Calculated maximum gap near the Fermi level and maximum atomic spin moment of point defects in crystals that contain hafnium

Using CP2K at the PBE level, the maximum gap near the Fermi level and maximum atomic spin moment were computed for 9 point defects in crystals that contain hafnium, and the table below reports them. These calculations start from structures relaxed in a preceding step with PBEsol.

| crystal | crystal structure | defect | max. gap near the Fermi level (eV) | max. spin moment of an atom (μB) |
|---|---|---|---|---|
| ZrHfTiGeO8 | I-4 | Ge vacancy, cell of 59 atoms | 2.20 | 0.74 |
| HfSiGe2O8 | Cmmm | 6.25% N | 1.61 | 0.87 |
| HfTiO4 | I-4m2 | V-doped, cell of 30 atoms | 1.44 | 0.90 |
| ZrHf3O8 | Amm2 | N-doped, cell of 24 atoms | 3.03 | 0.70 |
| ZrHfGe2O8 | I-4m2 | Sb-doped, cell of 36 atoms | 2.39 | 0.36 |
| Hf3TiO8 | I-42m | Hf vacancy (8-fold site), cell of 23 atoms | 2.62 | 0.61 |
| ZrHfSi2O8 | I-4m2 | Si vacancy (site 1 of 2), cell of 35 atoms | 3.65 | 0.91 |
| ZrHfO4 | P2_1/m | In-doped, cell of 24 atoms | 3.96 | 0.52 |
| Zr2HfTiO8 | I-4 | Sb-doped, cell of 48 atoms | 2.14 | 0.48 |

Looking at the maximum gap near the Fermi level column, In-doped ZrHfO4 stands at the top with 3.96 eV, whereas V-doped HfTiO4, at 1.44 eV, has the smallest maximum gap near the Fermi level of the table. Sorting the table by maximum gap near the Fermi level does not bring the maximum atomic spin moment into any recognisable order. Averaged over the 6 crystals that contain zirconium, the maximum gap near the Fermi level is 2.90 eV. For the rest of the table the mean is 1.89 eV.